My calculations with PBE in FLEUR MaX-R8.1 gave the Fermi velocities of the 13 crystals that contain cobalt shown in the table. I added the mean atomic mass for comparison. It is taken from the formula and is not an output of the calculations.

| crystal | structure | mean Fermi velocity (×10⁵ m/s) | mean atomic mass (u) |
|---|---|---|---|
| HfCoSb | half-Heusler | 1.5 | 119.73 |
| VCo2Si | Heusler | 2.0 | 49.22 |
| Co2NiIr | Pmm2 | 2.6 | 92.19 |
| TiCo2Hg | Heusler | 2.7 | 91.58 |
| Ti2MnCo | P4/mmm | 2.8 | 52.40 |
| InCoCu | P3m1 | 2.8 | 79.10 |
| AlCo3 | Immm | 2.8 | 50.95 |
| TiMnCo2 | Heusler | 3.0 | 55.17 |
| CoNiSb2 | P4mm | 3.1 | 90.29 |
| MnAlCoSi | F-43m | 3.1 | 42.23 |
| TiAlCoIr | Pmmm | 3.7 | 81.50 |
| FeCo | Cmmm | 3.7 | 57.39 |
| CoNiW2 | Pmmm | 3.8 | 121.33 |

The Fermi velocity and the mean atomic mass do not seem to be related in any clear way here.